# Calculated substitution energy and gap between filled and empty levels of sodium-doped crystals that contain oxygen

Using VASP at the PBEsol level, we calculated the substitution energy and gap between filled and empty levels of 12 sodium-doped crystals that contain oxygen. The results are tabulated below.

| crystal | crystal structure | defect | substitution energy (eV) | gap between filled and empty levels (eV) |
|---|---|---|---|---|
| LiNbO2 | P6_3/mmc | Na-doped, cell of 32 atoms | 1.013 | 1.7 |
| ZnO | wurtzite | Na-doped, cell of 36 atoms | 1.419 | 0.0 |
| Si2N2O | Cmc2_1 | Na-doped, cell of 30 atoms | 9.703 | 0.0 |
| KBrO4 | I4_1/a | Na-doped, cell of 24 atoms | 0.653 | 3.0 |
| K3TaO8 | I-42m | Na-doped, cell of 24 atoms | 0.598 | 3.0 |
| ZrO2 | P2_1/c | Na-doped, cell of 24 atoms | 11.767 | 0.1 |
| BaO2 | I4/mmm | Na-doped, cell of 24 atoms | 4.004 | 0.0 |
| SrO2 | Cmcm | Na-doped, cell of 48 atoms | 3.846 | 0.0 |
| Li7TaO6 | R3 | Na-doped, cell of 28 atoms | 1.415 | 4.4 |
| KNbO3 | R3m | Na-doped, cell of 35 atoms | 0.287 | 2.1 |
| TiO2 | I4_1/amd | Na-doped, cell of 54 atoms | 9.284 | 0.8 |
| KBrO3 | R3m | Na-doped, cell of 35 atoms | 0.561 | 3.5 |

As a rule, though not in every case, the substitution energy is lower where the gap between filled and empty levels is larger. Na-doped Li7TaO6 and Na-doped KNbO3 go against this tendency. Na-doped Li7TaO6 has the larger gap between filled and empty levels (4.4 eV against 2.1 eV), yet its substitution energy is higher (1.415 eV against 0.287 eV). Only neutral defects are considered, and atoms added or removed are exchanged with the pure elements.